### Table of volume per atom, elastic constant C11 and entropy at 298 K for elemental crystals

This section reports the volume per atom, elastic constant C11 and entropy at 298 K of 12 elemental crystals. The values were calculated with Quantum ESPRESSO, using PBE.

```
crystal,volume per atom (Å³),C11 (GPa),entropy at 298 K (J/(K·mol of atoms))
Be (hcp),7.9,316,9
Ta (bcc),18.3,264,42
Si (diamond),20.4,153,20
Mg (hcp),22.9,63,32
Cr (bcc),11.6,494,23
Pb (fcc),32.0,47,64
Mo (bcc),15.8,463,30
Nb (bcc),18.1,241,36
Pd (fcc),15.4,204,38
C (diamond),5.7,1051,2
Li (fcc),20.3,16,27
W (bcc),16.1,513,34
```

The elastic constants C11 roughly run against the volumes per atom, with the lower elastic constants C11 found mostly among the crystals of larger volume per atom. Compare W and Be: the volume per atom is larger for W (16.1 Å³ against 7.9 Å³), whereas the elastic constant C11 of W is higher (513 GPa against 316 GPa). This does not follow the tendency.

The lowest elastic constant C11 was calculated for Li, 16 GPa, whereas C reaches the highest elastic constant C11 in the set, 1051 GPa. A mean elastic constant C11 of 89 GPa is obtained for the 3 crystals that have the fcc structure, compared with 395 GPa for the others.